This table collects our PBE+D3(BJ) results for the change in volume per atom and substitution energy of 11 chlorine-doped crystals. We run all calculations in GPAW.

| crystal | crystal structure | defect | change in volume (%) | substitution energy (eV) |
|---|---|---|---|---|
| MoSeS | C2/m | Cl-doped, cell of 24 atoms | -0.1 | 1.2 |
| TiMoS4 | P-6m2 | Cl-doped, cell of 24 atoms | -0.6 | 0.6 |
| VMoSe2S2 | P-6m2 | Cl-doped, cell of 24 atoms | 0.8 | -0.5 |
| Sn2SeS3 | P2/m | Cl-doped, cell of 24 atoms | 0.4 | -0.6 |
| WMoTeS3 | P3m1 | Cl-doped, cell of 24 atoms | 0.4 | -0.4 |
| MoS2 | P6_3/mmc | Cl-doped, +3.6% biaxial strain in the (0001) plane, cell of 24 atoms | 0.0 | 1.1 |
| Mo2Se3S | Pmn2_1 | Cl-doped, cell of 24 atoms | -0.9 | 0.7 |
| Te | P3_221 | Cl-doped, cell of 27 atoms | -1.4 | -0.2 |
| Ge2CO2 | I-4m2 | Cl-doped, −0.5% biaxial strain in the (001) plane, cell of 25 atoms | 10.7 | 2.5 |
| Nb4Se5S3 | P3m1 | Cl-doped, cell of 36 atoms | 0.2 | -0.9 |
| Ga8Se5S3 | Cm | Cl-doped, cell of 32 atoms | 1.0 | 0.9 |

The change in volume per atom is largest for Cl-doped Ge2CO2, at 10.7 %, and smallest for Cl-doped Te, at -1.4 %. The change in volume per atom does not follow the substitution energy in any clear way in this set. The defects are neutral, and their energies refer to atoms exchanged with the pure elements.